**Maximum gap near the Fermi level and maximum atomic spin moment of point defects in crystals that contain aluminium**

Calculations with r2SCAN+rVV10 in VASP 6.6.1 provide the maximum gap near the Fermi level and maximum atomic spin moment of 13 point defects in crystals that contain aluminium, which are given in the table below. Before the present calculations, all structures were relaxed with PBEsol.

```
crystal   crystal structure                                                                defect  max. gap near the Fermi level (eV)  max. spin moment of an atom (μB)
AlF3                   R-3c                                          Al vacancy, cell of 31 atoms                               8.020                               0.4
Al3GaO6                  R3                                          Ga vacancy, cell of 39 atoms                               5.049                               0.5
LiAlO2             P4_12_12                                          Al vacancy, cell of 31 atoms                               4.155                               0.6
Al2SiO5                 P-1                            Si vacancy (site 1 of 2), cell of 31 atoms                               4.043                               0.7
Al2O3                  R-3c                                            Ge-doped, cell of 40 atoms                               3.887                               0.4
AlN                wurtzite  Ge-doped, −0.5% biaxial strain in the (0001) plane, cell of 36 atoms                               3.829                               0.2
AlGaO3                    –                                     Zn-doped, sheet, cell of 35 atoms                               2.644                               0.1
Al5GaN6                P31m                                                                20% Cd                               2.622                               0.2
Zn3Al2S6                 R3                                            Ga-doped, cell of 33 atoms                               2.269                               0.3
AlInCdO4                R3m                                          In vacancy, cell of 27 atoms                               1.444                               0.4
Al2B3N5                  Cm                             N vacancy (site 5 of 5), cell of 29 atoms                               1.274                               0.1
Na3AlP2                Ibam                                            Si-doped, cell of 24 atoms                               1.004                               0.2
Al2InP3                Imm2                   P vacancy (next to 3 Al and 1 In), cell of 29 atoms                               0.693                               0.1
```

A tendency can be seen in the table: a larger maximum atomic spin moment mostly comes with a larger maximum gap near the Fermi level. An exception is the In vacancy in AlInCdO4. Its maximum atomic spin moment of 0.4 μB exceeds the 0.2 μB of Ge-doped AlN, but its maximum gap near the Fermi level, 1.444 eV, is smaller than that of Ge-doped AlN, 3.829 eV. The largest maximum gap near the Fermi level is found for the Al vacancy in AlF3 and the smallest for the P vacancy in Al2InP3.